# Calculated change in volume per atom, distance to the site's neighbours and substitution energy for a set of bismuth-doped crystals

The table below collects the change in volume per atom, distance to the site's neighbours and substitution energy of 11 bismuth-doped crystals, all of which were calculated at the MACE-MPA-0+D3(BJ) level with MACE.

\begin{tabular}{lrrrrr}
\hline
crystal & crystal structure & defect & change in volume (\%) & mean distance to neighbours (Å) & substitution energy (eV) \\
\hline
Ga2Se3 & I4\_1md & Bi-doped, cell of 40 atoms & 1.0 & 2.77 & 1.67 \\
SbSeI & Pnma & Bi-doped, cell of 24 atoms & 1.3 & 3.02 & 0.98 \\
SnS2 & CdI2 type & Bi-doped, −2.4\% biaxial strain in the (0001) plane, cell of 27 atoms & 1.0 & 2.71 & 1.31 \\
Ga4Te3Se & P-3m1 & Bi-doped, cell of 48 atoms & 0.5 & 2.68 & 1.05 \\
Si3Ge3N8 & R3 & Bi-doped, cell of 28 atoms & 4.9 & 2.18 & 3.38 \\
Sb2TeSe2 & R3m & Bi-doped, cell of 35 atoms & 0.8 & 2.95 & -0.36 \\
Sb2S3 & C2/m & Bi-doped, cell of 30 atoms & 0.8 & 3.01 & 0.88 \\
HfPtSnSe6 & P3m1 & Bi-doped, cell of 36 atoms & -0.8 & 2.84 & 0.78 \\
BaSnF4 & P4/nmm & Bi-doped, cell of 24 atoms & 0.6 & 2.23 & 0.95 \\
Y2CdS4 & spinel & Bi-doped, cell of 28 atoms & 1.3 & 2.68 & 1.29 \\
SrTiO3 & P4/mmm & Bi-doped, −0.75\% biaxial strain in the (001) plane, cell of 40 atoms & 1.9 & 2.06 & 8.69 \\
\hline
\end{tabular}

The largest distance to the site's neighbours in the set belongs to Bi-doped SbSeI (3.02 Å), and the smallest to Bi-doped SrTiO3 (2.06 Å). On the whole, the distance to the site's neighbours and the substitution energy move in opposite directions: where the distance to the site's neighbours is larger, the substitution energy is usually lower. One pair that goes against it is Bi-doped Ga2Se3 and Bi-doped BaSnF4. Although Bi-doped Ga2Se3 has the larger distance to the site's neighbours, 2.77 Å compared with 2.23 Å, its substitution energy of 1.67 eV is higher than the 0.95 eV of Bi-doped BaSnF4. For the 3 crystals that contain antimony, the mean distance to the site's neighbours comes to 2.99 Å, and for the remaining crystals to 2.52 Å. The energies of the defects, all of which are neutral, are given for the exchange of atoms with the pure elements.